10 crystals of three elements. Columns: formation energy and density. Values calculated with PBEsol, run in VASP.

| crystal | formation energy (eV/atom) | density (g/cm³) |
|---|---|---|
| ThGa2C (R-3m) | 0.120 | 8.6 |
| ScTi6Nb (P-6m2) | 0.064 | 5.0 |
| In3SbP2 (C222_1) | -0.130 | 5.2 |
| Pt8SiGe3 (I4/mmm) | -0.486 | 15.5 |
| Co2PtSi6 (Immm) | -0.569 | 6.6 |
| ThPdSn (half-Heusler) | -0.895 | 10.0 |
| Ca4H7F (P-43m) | -1.002 | 2.0 |
| Zn3CuO4 (Imm2) | -1.161 | 6.0 |
| Li2CO3 (P2_1/m) | -1.936 | 2.0 |
| Th2ZrO6 (P-3m1) | -3.797 | 9.1 |

No clear relation between density and formation energy in this table.